## Calculated band gap and formation energy of crystals that contain iodine

Listed here are 14 crystals that contain iodine with their band gap and formation energy. The values come from calculations with optB88-vdW, run in CP2K 2026.2.

| crystal | structure | band gap (eV) | formation energy (eV/atom) |
|---|---|---|---|
| PbBiAsI2 | P-6m2 | 0.0 | −0.31 |
| LuPbAsI2 | P-6m2 | 0.8 | −0.67 |
| ScPbAsI2 | P-6m2 | 0.8 | −0.71 |
| YPbAsI2 | P-6m2 | 0.7 | −0.72 |
| Ge3I5Br | P3m1 | 1.6 | −0.76 |
| Pb3I5Br | P3m1 | 2.1 | −1.11 |
| BaCSIN | P2_1/m | 3.4 | −1.14 |
| LaYC2I2 | Cm | 0.0 | −1.18 |
| Ba2C2S2IN2Cl | Pm | 4.0 | −1.21 |
| CsSnI3 | cubic perovskite | 0.6 | −1.27 |
| CsI3 | Pnma | 1.5 | −1.29 |
| ZrI4 | P2/c | 1.7 | −1.39 |
| CsSnI2Cl | P4/mmm | 0.6 | −1.40 |
| CsSnICl2 | P4/mmm | 0.6 | −1.52 |

In this set, the band gap does not follow the formation energy in any recognizable way.